### Results for films that contain magnesium, ionisation energy, minimum direct gap and surface energy

Below, the ionisation energy, minimum direct gap and surface energy of 10 films that contain magnesium are shown. These values were obtained from PBE calculations in VASP.

| crystal | crystal structure | film | ionisation energy (eV) | minimum direct gap (eV) | surface energy (J/m²) |
|---|---|---|---|---|---|
| MgSnP2(110) | I-42d | 4.2 Å | 5.68 | 1.58 | 0.56 |
| Mg4TeSe3(11-20) | R3m | 6.5 Å | 5.67 | 2.35 | 0.40 |
| MgTe(10-10) | P6_422 | 6.5 Å | 5.33 | 2.20 | 0.30 |
| MgZnTe2(11-20) | P3m1 | 8.9 Å | 5.61 | 2.17 | 0.22 |
| Mg3P2(111) | Pn-3m | 10.4 Å | 4.33 | 1.30 | 0.39 |
| Mg2CdO3(010) | Immm | 9.0 Å | 5.02 | 1.75 | 0.61 |
| MgAlGaO4(11-20) | R3m | 7.9 Å | 5.78 | 2.35 | 0.89 |
| CsMgCl3(11-20) | P6_3/mmc | 11.2 Å | 6.76 | 4.56 | 0.15 |
| Mg2Si(110) | antifluorite | 9.0 Å | 3.86 | 0.58 | 0.78 |
| MgHgS2(11-20) | R3m | 6.2 Å | 5.87 | 1.82 | 0.37 |

In most cases, a larger minimum direct gap goes with a higher ionisation energy. Exceptions may occur. Against this tendency, the ionisation energy of Mg4TeSe3(11-20) (5.67 eV) is lower than that of MgHgS2(11-20) (5.87 eV), although Mg4TeSe3(11-20) has a larger minimum direct gap (2.35 eV against 1.82 eV). The ionisation energy ranges from 3.86 eV for Mg2Si(110) to 6.76 eV for CsMgCl3(11-20).